The table lists the lattice parameter a and formation energy of 8 crystals of space group P4/mmm that contain arsenic, calculated with PBE in GPAW.

```
crystal	a (Å)	formation energy (eV/atom)
Ba2AlAsSe6	5.122	-0.889
CsSn4As3	4.974	-0.068
AlPbAsSe	4.118	-0.173
TlPt5As	4.072	-0.134
AlSnAsSe	4.029	-0.213
CdPt5As	4.015	-0.238
MgCuAsBr	3.910	-0.275
AlGeAsSe	3.863	-0.204
```

Between formation energy and lattice parameter a, the values in the table reveal no clear connection. Along AlGeAsSe 3.863 Å, AlSnAsSe 4.029 Å, AlPbAsSe 4.118 Å, where a single element moves down its group, the lattice parameter a grows at every step. The lattice parameter a ranges from 3.863 Å for AlGeAsSe to 5.122 Å for Ba2AlAsSe6. The calculations say nothing about whether each of these crystals can be made. Some of them have so far existed only on paper.